Maximum atomic spin moments for a set of crystals of three elements

This table gathers calculated values of maximum atomic spin moments for 18 crystals of three elements. The calculations used r2SCAN and were run in VASP. The crystal structures were relaxed beforehand with PBE+U. The mean atomic mass is set by the formula, not by the calculations.

```
crystal              mean atomic mass (u)  max. spin moment of an atom (μB)
Ni6MoO12 (R-3)                         34                              1.07
Ni4SnO8 (R-3m)                         37                              1.68
Ta2MnO6 (P4_2/mnm)                     57                              4.52
Na6Mn2O5 (P4_2/mnm)                    25                              3.73
TlFeF4 (C2/c)                          56                              4.25
CoHgO2 (Pna2_1)                        73                              2.62
BaMnF6 (Cmme)                          38                              3.06
V7BiO12 (Cm)                           38                              2.08
NaFeO2 (P4_12_12)                      28                              3.87
VCo6O8 (R-3m)                          36                              2.62
Mn5CdO8 (F222)                         37                              4.45
Fe2SiO5 (Cmc2_1)                       27                              4.03
Co2SnO5 (C2/c)                         40                              2.90
CaMn2O3 (P2_1/m)                       33                              4.33
V6AgO15 (Cm)                           30                              0.48
VCoF5 (C2/c)                           29                              2.78
Rb2V8O17 (C2/m)                        31                              1.26
VHgF4 (I4_1md)                         55                              1.93
```

Ta2MnO6 shows the largest maximum atomic spin moment in the table, at 4.52 μB, while V6AgO15 shows the smallest, at 0.48 μB. In this table, the maximum atomic spin moment and the mean atomic mass show no clear relation. Ta2MnO6 and Mn5CdO8 are close in maximum atomic spin moment (4.52 μB, 4.45 μB) yet far apart in mean atomic mass (57 u, 37 u). On average, the maximum atomic spin moment is 4.02 μB for the 5 crystals that contain manganese and 2.43 μB for the others.